**Table of band gap and ionisation energy for films with (001) faces**

For 10 films with (001) faces, the band gap and ionisation energy below were calculated with PBE+D3(BJ) using GPAW 26.7.0. All calculations use structures relaxed earlier with PBEsol.

```
crystal	crystal structure	film	band gap (eV)	ionisation energy (eV)
GeSnO4(001)	P2_1/c	9.8 Å	0.885	7.5
Na2CdSnS4(001)	I-42m	16.4 Å	0.636	6.2
NaPF6(001)	Fm-3m	3.9 Å	7.083	9.1
SiO2(001)	P4_12_12	10.6 Å	3.769	8.1
GeO2(001)	rutile	11.6 Å	0.533	6.7
LiF(001)	rock salt	10.0 Å	6.823	7.6
SiGeO4(001)	P2_1/c	9.4 Å	2.486	6.9
LiSbS2(001)	C2/c	8.2 Å	0.449	4.3
GaInO3(001)	C2/m	11.8 Å	0.566	6.5
CaBr2(001)	Pnnm	6.5 Å	4.001	6.0
```

Crystals with a higher ionisation energy mostly have a larger band gap. The tendency fails for GeSnO4(001) compared with CaBr2(001): ionisation energy 7.5 eV against 6.0 eV, yet band gap 0.885 eV against 4.001 eV, so its band gap is smaller despite its higher ionisation energy. GeSnO4(001) and LiF(001) have nearly the same ionisation energy (7.5 eV and 7.6 eV) but clearly different band gap (0.885 eV and 6.823 eV). The band gap ranges from 0.449 eV for LiSbS2(001) to 7.083 eV for NaPF6(001).